### Density and volume per atom of elemental crystals, calculated values

Calculated values of the density and volume per atom are reported here for 18 elemental crystals. All calculations used PBEsol+D3(BJ)+ATM as implemented in GPAW.

| crystal | structure | density (g/cm³) | volume per atom (Å³) |
|---|---|---|---|
| Ni | fcc | 9.46 | 10.30 |
| Cu | I4/mmm | 9.49 | 11.12 |
| Zn | fcc | 8.02 | 13.54 |
| Pt | fcc | 21.98 | 14.74 |
| Ti | P6/mmm | 5.05 | 15.74 |
| Ti | bcc | 5.04 | 15.76 |
| Ti | fcc | 5.00 | 15.88 |
| Ge | Cmcm | 6.85 | 17.61 |
| As | Pm-3m | 6.62 | 18.79 |
| Ga | Cmcm | 6.02 | 19.24 |
| Zr | hcp | 7.01 | 21.60 |
| Cl | Cmce | 2.48 | 23.72 |
| In | fcc | 7.86 | 24.25 |
| Sb | fcc | 8.15 | 24.82 |
| Sb | I4/mmm | 8.07 | 25.06 |
| Sn | Immm | 7.86 | 25.08 |
| Pb | bcc | 12.24 | 28.12 |
| Sr | fcc | 2.96 | 49.15 |

Among the crystals listed, Sr has the largest volume per atom (49.15 Å³) and Ni the smallest (10.30 Å³). For these crystals, volume per atom and density vary largely independently of one another. For reference, density is the ratio of mean atomic mass to volume per atom. Expressed in u and Å³, this ratio is converted to g/cm³ by a factor of 1.6605.